For 9 crystals that contain tin, the effective hole mass, mean nearest-neighbour distance and formation energy were calculated with r2SCAN using VASP, and the results are collected in the following table.

\begin{tabular}{lrrrr}
\hline
crystal & structure & hole mass (mₑ) & mean nearest-neighbour distance (Å) & formation energy (eV/atom) \\
\hline
Si3Ge2Sn & P3m1 & 0.1 & 2.410 & 0.0904 \\
Si5SnC6 & P3m1 & 0.6 & 1.896 & -0.0746 \\
Si7SnC8 & R3m & 0.6 & 1.893 & -0.1431 \\
Li2SnTe3 & Cm & 0.5 & 2.699 & -0.6170 \\
HfSnS4 & I-4 & 1.2 & 2.395 & -0.9253 \\
Si5SnN8 & Pm & 1.2 & 1.748 & -0.9807 \\
TaInSn2O6 & Fm-3m & 0.5 & 2.173 & -1.8774 \\
Sn2OF2 & P4\_2/nmc & 1.3 & 2.228 & -1.9792 \\
Hf2TiSnO8 & I-42m & 1.9 & 1.971 & -3.1735 \\
\hline
\end{tabular}

- A tendency can be seen for the formation energy to be lower in crystals whose effective hole mass is larger.
- For Si5SnC6 and Li2SnTe3 the tendency does not hold. With 0.6 mₑ, the effective hole mass of Si5SnC6 is larger than the 0.5 mₑ of Li2SnTe3, yet its formation energy, -0.0746 eV/atom, is higher than -0.6170 eV/atom.
- Of all the entries, Hf2TiSnO8 reaches the largest effective hole mass and Si3Ge2Sn the smallest effective hole mass, at 1.9 mₑ and 0.1 mₑ respectively.